Using Quantum ESPRESSO 7.5 and PBEsol, we calculated the distance to the site's neighbours, density of states near the Fermi level and change in volume per atom of 15 point defects in crystals that contain barium, and the table that follows lists them for each crystal.

```
crystal     crystal structure                      defect  mean distance to neighbours (Å)  DOS within 0.4 eV of the Fermi level (states/eV per atom)  change in volume (%)
BaRu2As2               I4/mmm                      10% Si                           2.3333                                                        0.4                  -0.7
BaMg4Si3               P4/mmm                    16.7% Ge                           2.4779                                                        0.2                   0.6
Ba2NbFeO6              P4/mmm                      25% La                           2.8277                                                        0.3                  -0.8
BaSn5                  P6/mmm                      20% Ge                           2.9665                                                        0.5                  -4.3
Ba2TiTaO6              P4/mmm   N-doped, cell of 30 atoms                           1.9134                                                        0.2                   0.5
Ba2CuHgO4              P4/mmm  La-doped, cell of 32 atoms                           2.5773                                                        0.2                  -1.1
BaFe2As2               I4/mmm   P-doped, cell of 25 atoms                           2.1700                                                        0.7                  -0.9
BaNiS2                 P4/nmm                    12.5% Fe                           2.2792                                                        0.5                   0.3
Ba3LiN               P6_3/mmc  In-doped, cell of 30 atoms                           4.0347                                                        0.8                  -2.7
BaGe5                    Imma                      10% As                           2.6480                                                        0.3                   1.0
Ba2LaCu3O7               Pmmm                     14.3% N                           1.9120                                                        0.4                   1.2
BaRuO3               P6_3/mmc  Sb-doped, cell of 40 atoms                           2.0077                                                        0.5                   2.0
BaRh2As2               I4/mmm  Sr-doped, cell of 25 atoms                           3.6420                                                        0.6                  -1.2
BaAlSi                  P-6m2  La-doped, cell of 24 atoms                           3.4172                                                        0.5                  -2.6
Ba2YCu3O7                Pmmm                     14.3% N                           1.8960                                                        0.5                   0.2
```

If you plot the distance to the site's neighbours against the change in volume per atom, most points follow a falling trend, so a larger change in volume per atom usually means a smaller distance to the site's neighbours. Contrary to this tendency, BaGe5 with 10% As has a larger change in volume per atom than P-doped BaFe2As2 (1.0 % against -0.9 %), while its distance to the site's neighbours is larger (2.6480 Å against 2.1700 Å). The change in volume per atom ranges from -4.3 % for BaSn5 with 20% Ge up to 2.0 % for Sb-doped BaRuO3. Grouping the crystals gives the following means for the change in volume per atom: 0.3 % for the 6 that contain oxygen, and -1.2 % for the remainder.